SevenNet-l3i5 calculations in SevenNet 0.13.0 gave the maximum shift of a host atom, defect formation energy and outward shift of the neighbours listed here for 10 point defects in crystals that contain gallium.

| crystal | crystal structure | defect | max. shift of a host atom (Å) | defect formation energy (eV) | mean outward shift of neighbours (Å) |
|---|---|---|---|---|---|
| Al5GaP6 | Cm | Ga-on-Al antisite (site 3 of 5), cell of 48 atoms | 0.018 | 0.442 | 0.017 |
| Sc2GaInO6 | P-3m1 | Ga-on-Sc antisite, cell of 30 atoms | 0.148 | 3.621 | −0.093 |
| Al4Ga | C2/m | Ga vacancy, cell of 34 atoms | 0.388 | 0.349 | −0.084 |
| AlGaMo6 | Pm-3 | Ga vacancy, cell of 31 atoms | 0.065 | 3.216 | −0.062 |
| GaAuGeTe4 | I-4 | Te-on-Au antisite, cell of 35 atoms | 0.494 | 1.079 | 0.218 |
| Al3Ga2Sb2As3 | Cm | Al-on-Sb antisite (next to 3 Al and 1 Ga), cell of 30 atoms | 0.090 | 1.553 | −0.059 |
| Al3GaO6 | R3 | O vacancy (site 2 of 2), cell of 39 atoms | 0.527 | 6.968 | −0.031 |
| AlGa2Sb3 | I-4m2 | Sb vacancy (next to 4 Ga), −1% biaxial strain in the (001) plane, cell of 29 atoms | 0.217 | 1.837 | −0.199 |
| TaNbGa6 | C2/m | Ga vacancy (next to 8 Ga, 2 Nb and 2 Ta), cell of 23 atoms | 0.153 | 1.228 | −0.052 |
| Al2GaInO6 | R3 | In-on-Al antisite (site 1 of 2), cell of 40 atoms | 0.231 | 4.359 | 0.171 |

The largest outward shift of the neighbours was found for the Te-on-Au antisite in GaAuGeTe4, at 0.218 Å. The smallest outward shift of the neighbours was that of the Sb vacancy in AlGa2Sb3, at −0.199 Å. The data gave no sign of a clear link between maximum shift of a host atom and outward shift of the neighbours. The defects are neutral, and their energies are for atoms exchanged with the pure elements.